### Calculated outward shift of the neighbours and maximum shift of a host atom of silicon vacancies

Each of the 8 silicon vacancies in the table was calculated with PBE using VASP, and the columns give their outward shift of the neighbours and maximum shift of a host atom.

| crystal | crystal structure | defect | mean outward shift of neighbours (Å) | max. shift of a host atom (Å) |
|---|---|---|---|---|
| SiSnC2 | P3m1 | Si vacancy (site 2 of 2), cell of 31 atoms | 0.458 | 0.913 |
| TaSiC2 | P3m1 | Si vacancy (site 1 of 2), +1.5% biaxial strain in the (0001) plane, cell of 31 atoms | 0.224 | 0.269 |
| Si | R-3 | Si vacancy (site 1 of 2), cell of 31 atoms | 0.116 | 0.702 |
| Si4GeC3 | Cm | Si vacancy (site 1 of 4), cell of 31 atoms | 0.017 | 1.727 |
| CoSi | P2_13 | Si vacancy, cell of 31 atoms | -0.018 | 0.087 |
| Zr2TiPtSi4 | Pm | Si vacancy (next to 2 Pt, 2 Si, 2 Ti and 3 Zr), cell of 31 atoms | -0.061 | 0.198 |
| Ti2NiPtSi2 | Pmc2_1 | Si vacancy (site 2 of 2), cell of 23 atoms | -0.061 | 0.171 |
| HfPtSi | Pnma | Si vacancy, cell of 23 atoms | -0.071 | 0.155 |

The largest maximum shift of a host atom in the table belongs to the Si vacancy in Si4GeC3 (1.727 Å), the smallest to the Si vacancy in CoSi (0.087 Å). As a rule, though not always, a crystal with a larger maximum shift of a host atom also has a larger outward shift of the neighbours. An exception is found in the Si vacancy in Si4GeC3 and the Si vacancy in TaSiC2, where the crystal with the larger maximum shift of a host atom, the Si vacancy in Si4GeC3 (1.727 Å against 0.269 Å), has the smaller outward shift of the neighbours, 0.017 Å against 0.224 Å. If we separate the 3 crystals that contain carbon from the others, their mean maximum shift of a host atom is 0.970 Å against 0.263 Å.